Sheets that contain tin, calculated ionisation energy, mean nearest-neighbour distance and band gap

8 sheets that contain tin. Columns: ionisation energy, mean nearest-neighbour distance and band gap. Values calculated with LDA, run in CP2K 2026.2.

\begin{tabular}{lrrrr}
\hline
crystal & form & ionisation energy (eV) & mean nearest-neighbour distance (Å) & band gap (eV) \\
\hline
SnSe2 & 5 layers & 5.85 & 2.6973 & 0.370 \\
Sn2SeS & single layer & 4.55 & 2.6046 & 0.925 \\
SnS2 & parallel, S over S & 6.89 & 2.5501 & 1.409 \\
SnF4 & 3 layers & 11.27 & 1.9294 & 3.453 \\
GeSn3TeSe4S3 & single layer & 5.96 & 2.5562 & 0.279 \\
GeSnSe4 & single layer & 5.85 & 2.5732 & 0.193 \\
ZrTiSn2Se8 & single layer & 5.93 & 2.5788 & 0.360 \\
Sn3Se2S4 & single layer & 6.59 & 2.5753 & 1.208 \\
\hline
\end{tabular}

Of all entries, SnSe2 has the largest mean nearest-neighbour distance and SnF4 the smallest (2.6973 Å and 1.9294 Å). In most rows a higher ionisation energy goes with a smaller mean nearest-neighbour distance. ZrTiSn2Se8 vs GeSnSe4: the ionisation energy of ZrTiSn2Se8 is higher (5.93 eV vs 5.85 eV), its mean nearest-neighbour distance larger (2.5788 Å vs 2.5732 Å). Contrary to the trend.